Each row gives elastic constant C33 and shear modulus for one of 9 crystals of three elements. The numbers were calculated with SevenNet-l3i5, using SevenNet.

<table>
<tr><th>crystal</th><th>C33 (GPa)</th><th>shear modulus (GPa)</th></tr>
<tr><td>TiBiO3 (R3m)</td><td>106.1</td><td>39</td></tr>
<tr><td>Co2Ni5Pt (P4/mmm)</td><td>332.9</td><td>96</td></tr>
<tr><td>MnSnO3 (R32)</td><td>209.3</td><td>48</td></tr>
<tr><td>TaMoN2 (P-3m1)</td><td>468.9</td><td>79</td></tr>
<tr><td>HfSnO4 (P-42_1m)</td><td>377.4</td><td>87</td></tr>
<tr><td>Au3AsSe3 (R3c)</td><td>35.3</td><td>10</td></tr>
<tr><td>MnPd9Pt2 (P-3m1)</td><td>281.1</td><td>59</td></tr>
<tr><td>Tl3As5O9 (P31m)</td><td>19.8</td><td>3</td></tr>
<tr><td>MnCoNi6 (P4/mmm)</td><td>247.7</td><td>86</td></tr>
</table>

In this table, elastic constant C33 and shear modulus tend to rise together. TaMoN2 and Co2Ni5Pt go against this tendency. TaMoN2 has the higher elastic constant C33 (468.9 GPa against 332.9 GPa), but its shear modulus is lower (79 GPa against 96 GPa). Of all entries, Co2Ni5Pt has the highest shear modulus, 96 GPa. Tl3As5O9 has the lowest one, 3 GPa.